# Table of work function and maximum atomic spin moment for films with (111) faces

For 13 films with (111) faces, the work function and maximum atomic spin moment were calculated with PBE using SIESTA 5.4.2. The results are given in the table. The structures used in these calculations had previously been relaxed with PBEsol.

```
crystal        crystal structure                    film  work function (eV)  max. spin moment of an atom (μB)
TaMnPt6(111)                   –  9 Å, Ta at the surface                 5.3                             3.824
NbMnPt6(111)                   –  9 Å, Nb at the surface                 5.2                             3.818
MnNi3(111)            Cu3Au type                   6.1 Å                 4.7                             3.544
FePd3(111)            Cu3Au type                   4.4 Å                 5.0                             3.407
Fe(111)                      bcc                   4.0 Å                 3.5                             3.030
Fe3Pt(111)            Cu3Au type                   4.2 Å                 4.7                             2.909
Fe3Ni(111)            Cu3Au type                   4.0 Å                 4.6                             2.690
GaFe3(111)            Cu3Au type                   4.2 Å                 4.6                             2.536
Fe3Ge(111)            Cu3Au type                   6.2 Å                 4.5                             2.335
Co3Au(111)            Cu3Au type                   8.4 Å                 4.8                             1.779
TiCo3(111)            Cu3Au type                  10.2 Å                 4.4                             1.233
Co3Mo(111)            Cu3Au type                   4.1 Å                 4.8                             0.868
Cs2IrCl6(111)              Fm-3m                  11.7 Å                 5.5                             0.559
```

In this set of crystals, the maximum atomic spin moment does not follow the work function in any clear way. Among the listed crystals, the maximum atomic spin moment is largest for TaMnPt6(111) (3.824 μB) and smallest for Cs2IrCl6(111) (0.559 μB).